## Crystals that contain zinc: calculated mean nearest-neighbour distances

For this part of the work we calculated the mean nearest-neighbour distances of 8 crystals that contain zinc, using PET-OMAD-S as implemented in UPET, and the results are collected in the table below. The mean atomic mass depends only on the formula, so it is not an outcome of the calculations.

| crystal | structure | mean atomic mass (u) | mean nearest-neighbour distance (Å) |
|---|---|---|---|
| ZnMoO4 | P2/c | 38 | 1.86 |
| La2ZnNiSe6 | R-3 | 88 | 2.55 |
| MgZn3O4 | I-42m | 36 | 1.97 |
| ZnCo3Si5 | P3m1 | 43 | 2.29 |
| Mg2ZnO3 | P-6m2 | 27 | 2.01 |
| ZnCd3HgTe5 | P1 | 124 | 2.74 |
| Zn13Fe | C2/m | 65 | 2.52 |
| ZnCd3S4 | Cm | 66 | 2.42 |

The largest mean nearest-neighbour distance in the table belongs to ZnCd3HgTe5 (2.74 Å), and the smallest to ZnMoO4 (1.86 Å). As the mean nearest-neighbour distance becomes larger, the mean atomic mass generally becomes higher as well, though a few crystals may depart from this pattern. This tendency does not hold everywhere. Mg2ZnO3 has a larger mean nearest-neighbour distance than ZnMoO4 (2.01 Å against 1.86 Å), yet its mean atomic mass of 27 u is lower than the 38 u of ZnMoO4.